# Mean nearest-neighbour distance and minimum direct gap of films with (110) faces

The table lists the mean nearest-neighbour distance and minimum direct gap of 19 films with (110) faces, calculated with PBEsol in the unnamed code.

```
crystal        crystal structure                    film  mean nearest-neighbour distance (Å)  minimum direct gap (eV)
In2AsN(110)                    –   9 Å, N at the surface                                 2.29                      0.2
TaAgS3(110)                 Cmcm                   6.5 Å                                 2.41                      0.5
Pb5Te4Se(110)             I4/mmm                   9.6 Å                                 3.09                      0.7
BeSnAs2(110)               I-42d                  11.9 Å                                 2.32                      0.7
AlWO4(110)                  C2/m                   4.8 Å                                 1.83                      1.0
ScAlN2(110)               P4/mmm                  15.0 Å                                 2.09                      1.1
AlGaInP3(110)             C222_1                   5.3 Å                                 2.36                      1.1
CuCl(110)            zinc blende                   9.4 Å                                 2.24                      1.1
CuBSe2(110)                I-42d                   9.3 Å                                 2.10                      1.1
Ga2GeTe(110)               I-42d                   4.2 Å                                 2.49                      1.2
CdSiP2(110)                I-42d                  18.0 Å                                 2.31                      1.2
InCuSe2(110)               I-42d                   4.1 Å                                 2.42                      1.3
CuI(110)             zinc blende                  12.6 Å                                 2.53                      1.6
GaN(110)             zinc blende                   8.1 Å                                 1.90                      1.7
LiGe2N3(110)              Cmc2_1                   4.8 Å                                 1.82                      2.2
Sr2SnO4(110)                Cmce                  10.4 Å                                 2.14                      2.4
Mg3Zn2O5(110)             I4/mmm                   4.2 Å                                 2.10                      2.5
HfO2(110)                      –  11 Å, O at the surface                                 2.04                      4.0
SrF2(110)                      –  8 Å, Sr at the surface                                 2.41                      5.7
```

Of all entries, Pb5Te4Se(110) has the largest mean nearest-neighbour distance (3.09 Å) and LiGe2N3(110) the smallest (1.82 Å). The mean nearest-neighbour distance and the minimum direct gap show no clear relation in this table.